# Table of entropy at 298 K, mean nearest-neighbour distance, bulk modulus and shear modulus for crystals of space group P-3m1

This table records the entropy at 298 K, mean nearest-neighbour distance, bulk modulus and shear modulus calculated for 8 crystals of space group P-3m1. UPET 0.3.1 was used with PET-OMAD-S throughout.

```
crystal,entropy at 298 K (J/(K·mol of atoms)),mean nearest-neighbour distance (Å),bulk modulus (GPa),shear modulus (GPa)
Bi2SO2,32.9,2.45,102,40.9
Y3Ag2Ir,43.7,2.99,92,34.9
Ti3Ru2Os,27.5,2.64,215,108.3
CaCd2Sb2,45.3,2.93,44,18.3
Y3MgTl2,43.9,3.14,55,25.9
ZnBe2Cu3,28.1,2.33,135,53.9
SrIn2H2,30.9,2.08,39,23.6
Al3Pt2,29.5,2.51,152,76.9
```

The calculated shear modulus was highest for Ti3Ru2Os (108.3 GPa) and lowest for CaCd2Sb2 (18.3 GPa). The shear modulus tended to follow the bulk modulus. Crystals whose bulk modulus was higher generally showed a higher shear modulus. The tendency did not hold for CaCd2Sb2 and SrIn2H2. CaCd2Sb2 had a bulk modulus of 44 GPa and a shear modulus of 18.3 GPa, while SrIn2H2 had 39 GPa and 23.6 GPa, so the higher bulk modulus came with the lower shear modulus.